Computed minimum direct gaps of crystals of three elements

For 8 crystals of three elements we computed the minimum direct gaps at the HSE06@PBE level in GPAW. The results are given in the following table. All calculations start from structures relaxed with PBE. We list the mean atomic mass for reference. It is taken from the formula rather than computed.

| crystal | structure | mean atomic mass (u) | minimum direct gap (eV) |
|---|---|---|---|
| AlB2N3 | Imm2 | 15.1 | 4.7 |
| Sr2SI2 | Ibam | 92.2 | 4.1 |
| Ga3InO6 | R3 | 42.0 | 3.5 |
| MgPbSe2 | P3m1 | 97.4 | 2.3 |
| Zn2SnO4 | spinel | 44.8 | 2.2 |
| Cd4PbSe5 | Imm2 | 105.2 | 1.9 |
| AlIn3P4 | Amm2 | 61.9 | 1.6 |
| ZnCdTe2 | P6_3mc | 108.2 | 1.4 |

As a rule of thumb for this table, the higher the mean atomic mass, the smaller the minimum direct gap, although the trend is not strict. One exception is Sr2SI2 compared with Zn2SnO4: Sr2SI2 has the higher mean atomic mass of the two (92.2 u against 44.8 u), yet its minimum direct gap is larger (4.1 eV against 2.2 eV). The largest minimum direct gap in the table belongs to AlB2N3 (4.7 eV), and the smallest to ZnCdTe2 (1.4 eV).